Maximum atomic spin moments for a set of crystals that contain fluorine

Listed below are 12 crystals that contain fluorine together with their maximum atomic spin moments, as calculated in VASP at the PBEsol level. Note for reference: the atomic positions and cells were relaxed with PBE before these calculations were run. Bear in mind that the mean atomic mass is a property of the formula alone and not an output of the calculations.

```
crystal	max. spin moment of an atom (μB)	mean atomic mass (u)
CoNiF4 (Cmmm)	2.60	32.3
K4CrPtF12 (R-3m)	1.90	35.1
CaMnF4 (I4/mcm)	4.55	28.5
CoF3 (ReO3 type)	2.75	29.0
Co4S5F3 (Imm2)	1.43	37.8
K2OsBrF5 (I4mm)	1.55	49.3
Tl3RuF6 (Fm-3m)	0.86	82.8
FeF3 (R-3c)	4.22	28.2
Cr2F5 (C2/c)	3.64	28.4
Ni4S5F3 (Imm2)	1.18	37.7
Na2CrFeF6 (C2/m)	3.54	26.8
K2FeCuF6 (P4/mmm)	3.96	31.2
```

There is a tendency, rather than a strict rule, for a higher mean atomic mass to accompany a smaller maximum atomic spin moment. The trend does not hold for CaMnF4 and Na2CrFeF6. Although the mean atomic mass of CaMnF4 is higher (28.5 u against 26.8 u), its maximum atomic spin moment of 4.55 μB is larger than the 3.54 μB of Na2CrFeF6. Although CaMnF4 and CoF3 are almost matched in mean atomic mass (28.5 u versus 29.0 u), they are well apart in maximum atomic spin moment (4.55 μB versus 2.75 μB).